# Films with (110) faces: calculated density of states near the Fermi level, surface energy, mean nearest-neighbour distance and work function

This table holds calculated values, not measured ones: the density of states near the Fermi level, surface energy, mean nearest-neighbour distance and work function of 13 films with (110) faces, obtained with PBEsol in the unnamed plane-wave code.

```json
[
  {"crystal": "SrCu2N2(110)", "crystal structure": "P2/m", "film": "12.5 Å", "DOS within 0.2 eV of the Fermi level (states/eV per atom)": 0.718, "surface energy (J/m²)": 0.023, "mean nearest-neighbour distance (Å)": 1.9782, "work function (eV)": 2.96},
  {"crystal": "CuSn4(110)", "crystal structure": "Ccce", "film": "5.6 Å", "DOS within 0.2 eV of the Fermi level (states/eV per atom)": 0.418, "surface energy (J/m²)": 0.482, "mean nearest-neighbour distance (Å)": 2.6623, "work function (eV)": 4.34},
  {"crystal": "V5S4(110)", "crystal structure": "I4/m", "film": "12.5 Å", "DOS within 0.2 eV of the Fermi level (states/eV per atom)": 0.892, "surface energy (J/m²)": 1.076, "mean nearest-neighbour distance (Å)": 2.3160, "work function (eV)": 3.64},
  {"crystal": "Au(110)", "crystal structure": "fcc", "film": "7.2 Å", "DOS within 0.2 eV of the Fermi level (states/eV per atom)": 0.325, "surface energy (J/m²)": 1.248, "mean nearest-neighbour distance (Å)": 2.8063, "work function (eV)": 5.04},
  {"crystal": "ZrTi2N2O(110)", "crystal structure": "I4mm", "film": "6.6 Å", "DOS within 0.2 eV of the Fermi level (states/eV per atom)": 0.446, "surface energy (J/m²)": 1.282, "mean nearest-neighbour distance (Å)": 2.0683, "work function (eV)": 2.39},
  {"crystal": "Ta2Nb3CN4(110)", "crystal structure": "I4/mmm", "film": "8.8 Å", "DOS within 0.2 eV of the Fermi level (states/eV per atom)": 0.475, "surface energy (J/m²)": 1.435, "mean nearest-neighbour distance (Å)": 2.1458, "work function (eV)": 3.37},
  {"crystal": "ScVSi4(110)", "crystal structure": "F222", "film": "4.1 Å", "DOS within 0.2 eV of the Fermi level (states/eV per atom)": 0.561, "surface energy (J/m²)": 1.435, "mean nearest-neighbour distance (Å)": 2.5065, "work function (eV)": 3.77},
  {"crystal": "ZrTi2N3(110)", "crystal structure": "I4/mmm", "film": "8.7 Å", "DOS within 0.2 eV of the Fermi level (states/eV per atom)": 0.486, "surface energy (J/m²)": 1.452, "mean nearest-neighbour distance (Å)": 2.0501, "work function (eV)": 2.53},
  {"crystal": "AlNiCu(110)", "crystal structure": "I4mm", "film": "8.2 Å", "DOS within 0.2 eV of the Fermi level (states/eV per atom)": 0.474, "surface energy (J/m²)": 1.657, "mean nearest-neighbour distance (Å)": 2.4123, "work function (eV)": 4.90},
  {"crystal": "NiSi(110)", "crystal structure": "Pnma", "film": "8.4 Å", "DOS within 0.2 eV of the Fermi level (states/eV per atom)": 0.382, "surface energy (J/m²)": 2.251, "mean nearest-neighbour distance (Å)": 2.2124, "work function (eV)": 4.68},
  {"crystal": "Al4GaCo5(110)", "crystal structure": "P4/mmm", "film": "8.0 Å", "DOS within 0.2 eV of the Fermi level (states/eV per atom)": 0.747, "surface energy (J/m²)": 2.297, "mean nearest-neighbour distance (Å)": 2.4094, "work function (eV)": 4.96},
  {"crystal": "Al5CoRu4(110)", "crystal structure": "P4/mmm", "film": "4.2 Å", "DOS within 0.2 eV of the Fermi level (states/eV per atom)": 1.373, "surface energy (J/m²)": 2.617, "mean nearest-neighbour distance (Å)": 2.4950, "work function (eV)": 4.75},
  {"crystal": "Mo(110)", "crystal structure": "bcc", "film": "19.9 Å", "DOS within 0.2 eV of the Fermi level (states/eV per atom)": 0.704, "surface energy (J/m²)": 3.081, "mean nearest-neighbour distance (Å)": 2.6755, "work function (eV)": 4.68}
]
```

On the whole, the work function is larger where the mean nearest-neighbour distance is larger, though not in every case. The tendency does not hold for CuSn4(110) and Al4GaCo5(110). The mean nearest-neighbour distance of CuSn4(110) is 2.6623 Å and that of Al4GaCo5(110) is 2.4094 Å, but the work function of CuSn4(110), 4.34 eV, is smaller than the 4.96 eV of Al4GaCo5(110). The 4 crystals that contain nitrogen have a mean work function of 2.81 eV, the others one of 4.53 eV. I find the largest work function for Au(110), 5.04 eV, and the smallest for ZrTi2N2O(110), 2.39 eV.